Crystals of space group P4/mmm: elastic constant C13, mean nearest-neighbour distance, elastic constant C12 and Poisson's ratio

Below are 12 crystals of space group P4/mmm with their elastic constant C13, mean nearest-neighbour distance, elastic constant C12 and Poisson's ratio, all computed at the PET-OMat-S level using UPET 0.3.1.

```
crystal     C13 (GPa)  mean nearest-neighbour distance (Å)  C12 (GPa)  Poisson's ratio
ZrRuSi2         134.3                                 2.77        180           0.4092
Ta5Mo3          156.9                                 2.78        155           0.3797
Mn2Fe5Co3       150.4                                 2.45        154           0.3059
LiAl3Ni12       147.0                                 2.50        144           0.3094
InFe2Co         100.9                                 2.63        139           0.3251
TiAlCN          159.8                                 2.11        123           0.2526
TiAl5AgMo        83.3                                 2.76        101           0.2684
Hf2AlCu          97.0                                 2.84         97           0.3276
MgPt2W          130.9                                 2.79         51           0.2774
TiTaAl2          97.3                                 2.83         42           0.2732
Mg3SnTe2S2       25.2                                 2.76         35           0.2602
BaGa4Ag3         35.4                                 2.82         27           0.3689
```

Looking across the table, elastic constant C13 and elastic constant C12 mostly move together, a higher elastic constant C13 usually meaning a higher elastic constant C12. Compare TiAlCN and ZrRuSi2: TiAlCN has the higher elastic constant C13, 159.8 GPa against 134.3 GPa, yet its elastic constant C12 of 123 GPa is lower than the 180 GPa found for ZrRuSi2.